The table lists the band gap and mean nearest-neighbour distance of 12 crystals that contain magnesium, calculated with PBEsol in VASP 6.6.1. The mean atomic mass is taken from the formula rather than from the calculations.

```
crystal    structure  band gap (eV)  mean atomic mass (u)  mean nearest-neighbour distance (Å)
MgCd4Te5       I-4m2           0.93                   111                                2.804
BaMg2Pb       P4/mmm           0.00                    98                                3.315
MgSnAs2          R3m           0.00                    73                                2.582
MgZnCd4O6         C2           0.15                    53                                2.046
Na4MgAu         I422           0.00                    52                                3.052
Mg4TeSe2S       P3m1           1.37                    52                                2.561
La2MgGeO6     P4/mmm           2.96                    47                                2.033
Sr2MgPdO4     P4/mmm           0.00                    46                                2.078
SrMg2CO         P3m1           0.00                    33                                2.316
Mg3ZnSO3        Amm2           1.12                    27                                2.159
Mg2CrSO8        Amm2           2.54                    22                                1.638
CaMgSiCO6         R3           4.07                    20                                1.584
```

Where the mean nearest-neighbour distance is larger, the band gap is mostly smaller. The tendency does not hold for MgCd4Te5 and Sr2MgPdO4. Although the mean nearest-neighbour distance of MgCd4Te5, 2.804 Å, is larger than that of Sr2MgPdO4, 2.078 Å, its band gap of 0.93 eV is larger than the 0.00 eV of Sr2MgPdO4. MgZnCd4O6 and La2MgGeO6 show that a similar mean nearest-neighbour distance need not mean a similar band gap. The mean nearest-neighbour distances are 2.046 Å and 2.033 Å, the band gaps 0.15 eV and 2.96 eV. Band gaps from PBEsol are usually smaller than measured values.